**The surface energy and work function of films with (0001) faces**

Here we turn to 7 films with (0001) faces. Their surface energy and work function, as calculated with PBEsol in GPAW 26.7.0, are listed in the table that follows.

| crystal | crystal structure | film | surface energy (J/m²) | work function (eV) |
|---|---|---|---|---|
| CuAu2(0001) | P-3m1 | 13.3 Å | 0.8 | 4.985 |
| CdAg3(0001) | P6_3/mmc | 9.6 Å | 0.9 | 4.690 |
| Ag(0001) | hcp | 9.5 Å | 1.0 | 4.591 |
| TaGe2(0001) | P6_222 | 17.9 Å | 2.0 | 4.442 |
| KMo3Te3(0001) | P6_3/m | 6.8 Å | 0.8 | 4.187 |
| W2Mo5(0001) | R-3m | 6.3 Å | 3.5 | 3.981 |
| Mg3Ag(0001) | P6_3/mmc | 12.2 Å | 0.8 | 3.953 |

For these crystals, knowing the work function tells us little about the surface energy, since the two are not clearly related here. Compare W2Mo5(0001) with Mg3Ag(0001): their work function is almost the same, 3.981 eV against 3.953 eV, while their surface energy stands well apart, 3.5 J/m² against 0.8 J/m². Of the crystals in the table, CuAu2(0001) has the largest work function, 4.985 eV, and Mg3Ag(0001) the smallest, 3.953 eV.